Calculations with LDA, run in GPAW, supply the band gap and electron affinity of the 12 films with (110) faces in the table. The structures we use had previously been relaxed with a different method, PBEsol.

| crystal | crystal structure | film | band gap (eV) | electron affinity (eV) |
|---|---|---|---|---|
| HgS(110) | – | 10 Å, S at the surface | 0.463 | 5.3 |
| GaCuSe2(110) | I-42d | 5.9 Å | 0.649 | 4.7 |
| Pb2SeS(110) | P4mm | 9.2 Å | 0.728 | 3.9 |
| GaAgSe2(110) | I-42d | 6.3 Å | 1.346 | 4.6 |
| AlCuSe2(110) | I-42d | 7.9 Å | 1.349 | 4.2 |
| SiC(110) | zinc blende | 13.9 Å, H-capped | 1.611 | 3.6 |
| Rb2Tl3I5(110) | – | 15 Å, Rb at the surface | 1.755 | 2.9 |
| K2Tl3I5(110) | – | 15 Å, K at the surface | 1.756 | 3.2 |
| Ta2O5(110) | Cmmm | 11.1 Å | 2.330 | 4.5 |
| CsTlICl(110) | P4mm | 10.2 Å | 2.624 | 2.5 |
| Na2Li3I5(110) | – | 10 Å, Na at the surface | 3.062 | 2.2 |
| LiI(110) | – | 10 Å, Li at the surface | 3.442 | 2.4 |

The band gap and the electron affinity mostly move in opposite directions in this table. Compare Ta2O5(110) with SiC(110): the band gap of Ta2O5(110), 2.330 eV, exceeds that of SiC(110), 1.611 eV, yet the electron affinity of Ta2O5(110), 4.5 eV, is larger than the 3.6 eV of SiC(110). HgS(110) has the largest electron affinity in the table, 5.3 eV, and Na2Li3I5(110) the smallest, 2.2 eV.